A comparison of elastic constant C44, longitudinal speed of sound, Young's modulus and elastic constant C33 among crystals that contain gallium

For each of 10 crystals that contain gallium, we calculated the elastic constant C44, longitudinal speed of sound, Young's modulus and elastic constant C33 with SevenNet-l3i5, using SevenNet 0.13.0.

```
crystal      structure  C44 (GPa)  longitudinal speed of sound (km/s)  Young's modulus (GPa)  C33 (GPa)
Sr4Al3GaGe4      P-6m2       20.2                                 4.1                   58.1      50.79
AlGa2As3         I-4m2       37.5                                 4.7                   76.3      88.66
AlGaIn2S6        P-6m2       34.4                                 5.2                   67.7     112.17
YGaN2             P3m1       22.5                                 5.7                   86.9     186.77
LuGaO3          P6_3cm      104.1                                 5.8                  204.8     306.29
LuGa3O6             R3       60.9                                 5.9                  176.2     240.66
Zn3Ga2O6           R3m       44.5                                 6.2                  122.4     262.05
YScGaN3           P3m1       77.1                                 7.1                  197.5     342.09
Al2GaInO6        P-3m1      109.9                                 7.6                  224.6     315.91
Sc2AlGaO6        P-6m2      112.6                                 8.4                  222.7     267.24
```

Crystals with a higher Young's modulus tend to have a higher elastic constant C33 as well, though not without exceptions. Compare Sc2AlGaO6 and YScGaN3. The Young's modulus of Sc2AlGaO6 (222.7 GPa) is higher than that of YScGaN3 (197.5 GPa), but the elastic constant C33 of Sc2AlGaO6 (267.24 GPa) is lower than that of YScGaN3 (342.09 GPa). For the other crystals the mean elastic constant C33 is 156.10 GPa, whereas the 5 crystals that contain oxygen average 278.43 GPa.